The surface energy and mean nearest-neighbour distance of films that contain tungsten from calculation

We calculated the surface energy and mean nearest-neighbour distance of 12 films that contain tungsten with SevenNet-0 in SevenNet. The table collects the results.

```
crystal          crystal structure    film  surface energy (J/m²)  mean nearest-neighbour distance (Å)
W2MoSiGe5(001)                  C2  13.5 Å                   0.66                                 2.57
W2B(101)                    I4/mcm   5.4 Å                   3.50                                 2.21
Sr2MgWO6(100)                 I4/m   8.4 Å                   1.22                                 2.01
HfWN2(10-10)                 P-3m1   5.0 Å                   0.58                                 2.11
NbWSi4(010)                   Cmmm  16.1 Å                   1.24                                 2.61
AlWN2(11-20)                  P3m1   4.5 Å                   1.14                                 1.90
TaW2MoN4(11-20)               P3m1   4.3 Å                   1.66                                 2.07
TaW2N3(10-10)                P-62c   8.7 Å                   1.34                                 2.08
HfWC(11-20)                   P3m1   4.6 Å                   2.69                                 2.10
W2MoSi6(001)                  Fmmm   6.8 Å                   1.37                                 2.55
WN2(11-20)                P6_3/mmc   8.8 Å                   1.52                                 1.57
Ni4W(110)                     I4/m   8.0 Å                   2.28                                 2.46
```

The data show no clear connection between the mean nearest-neighbour distance and the surface energy. In the table, the largest mean nearest-neighbour distance belongs to NbWSi4(010) (2.61 Å) and the smallest mean nearest-neighbour distance to WN2(11-20) (1.57 Å).